Films with (110) faces: mean nearest-neighbour distance and density of states near the Fermi level

For 9 films with (110) faces we calculated the mean nearest-neighbour distance and density of states near the Fermi level with LDA in Quantum ESPRESSO. The values are set out in the following table.

```
crystal        crystal structure                    film  mean nearest-neighbour distance (Å)  DOS within 0.2 eV of the Fermi level (states/eV per atom)
Mo(110)                      bcc                   6.6 Å                                 2.63                                                        1.0
SrMgScCd(110)               P4mm                  10.4 Å                                 3.00                                                        0.9
AlRu(110)                      –  8 Å, Al at the surface                                 2.54                                                        0.9
WMo4(110)                   I4/m                   9.9 Å                                 2.61                                                        0.7
AlCo(110)              CsCl type                   9.9 Å                                 2.39                                                        0.6
ZrTi4N5(110)              I4/mmm                   8.5 Å                                 2.02                                                        0.5
Al2Ru(110)          antifluorite                  10.2 Å                                 2.45                                                        0.4
HfC(110)               rock salt                  14.5 Å                                 2.24                                                        0.3
ZrHfC2(110)               P4/mmm                  11.5 Å                                 2.26                                                        0.2
```

The density of states near the Fermi level ranges from 0.2 states/eV per atom for ZrHfC2(110) to 1.0 states/eV per atom for Mo(110). The data suggest that the density of states near the Fermi level is generally higher for crystals with a larger mean nearest-neighbour distance. Compare ZrHfC2(110) with ZrTi4N5(110): mean nearest-neighbour distance 2.26 Å against 2.02 Å, density of states near the Fermi level 0.2 states/eV per atom against 0.5 states/eV per atom. Here the larger mean nearest-neighbour distance comes with a lower density of states near the Fermi level, contrary to the tendency.